**The change in volume per atom, distance to the site's neighbours and maximum gap near the Fermi level of point defects in crystals that contain zirconium**

The table below lists the change in volume per atom, distance to the site's neighbours and maximum gap near the Fermi level of 10 point defects in crystals that contain zirconium, calculated with r2SCAN in GPAW 26.7.0.

```
crystal    crystal structure                      defect  change in volume (%)  mean distance to neighbours (Å)  max. gap near the Fermi level (eV)
ZrHf3Se8               P-4m2                    12.5% Cl                 -2.69                             2.73                                0.24
ZrSn3S8                 R-3m  Se-doped, cell of 24 atoms                  0.94                             2.68                                0.96
ZrSe2                 P2_1/c                      25% Ta                 -3.05                             2.67                                0.54
Zr3Si3N8                  R3  Ge-doped, cell of 28 atoms                  4.78                             2.39                                0.68
ZrO2                P4_2/mnm                       25% F                  4.77                             2.29                                3.38
BaSrZr2O6               Imm2                     8.33% F                  0.97                             2.21                                4.11
ZrSn3O8                 Immm  In-doped, cell of 24 atoms                  1.56                             2.15                                2.73
ZrSiC2                   R3m  Al-doped, cell of 28 atoms                  1.01                             2.11                                1.33
ZrGeO4                Pmn2_1  Ta-doped, cell of 24 atoms                 -0.28                             2.00                                2.36
Zr3GeO8                I-42m  Ta-doped, cell of 24 atoms                 -0.42                             1.97                                3.77
```

Among these crystals, the maximum gap near the Fermi level is largest for BaSrZr2O6 with 8.33% F (4.11 eV) and smallest for ZrHf3Se8 with 12.5% Cl (0.24 eV). As a general tendency, rather than a rule, the crystals with a larger distance to the site's neighbours are those with a smaller maximum gap near the Fermi level.

Compared with Al-doped ZrSiC2, ZrO2 with 25% F has the larger distance to the site's neighbours (2.29 Å against 2.11 Å) and nevertheless the larger maximum gap near the Fermi level (3.38 eV against 1.33 eV), contrary to the tendency. Among the 5 crystals that contain oxygen, the maximum gap near the Fermi level averages 3.27 eV, whereas the remaining crystals average 0.75 eV.